### Volume per atom and Debye temperature of crystals that contain hafnium

The table lists volume per atom and Debye temperature for 7 crystals that contain hafnium, calculated with PBEsol in the unnamed plane-wave code.

```
crystal    structure  volume per atom (Å³)  elastic Debye temperature (K)
HfGe5N8         R-3m                 10.60                          648.0
HfRu2Ge       P4/mmm                 15.00                          336.0
ZrHfAl4        F-43m                 17.13                          513.2
ZrHfS4         I-4m2                 22.81                          309.6
BaSrHf2O6     P4/mmm                 14.10                          491.3
HfSi4GeN8         Pm                 11.70                          425.0
Sr2HfSiO6      Fm-3m                 11.51                          611.3
```

Where the volume per atom is larger, the Debye temperature is mostly lower. ZrHfAl4 is an exception: its volume per atom is larger than that of HfSi4GeN8 (17.13 Å³ against 11.70 Å³), yet its Debye temperature is higher (513.2 K against 425.0 K). Although HfSi4GeN8 and Sr2HfSiO6 have almost equal volume per atom (11.70 Å³, 11.51 Å³), the Debye temperature is 425.0 K for HfSi4GeN8 and 611.3 K for Sr2HfSiO6.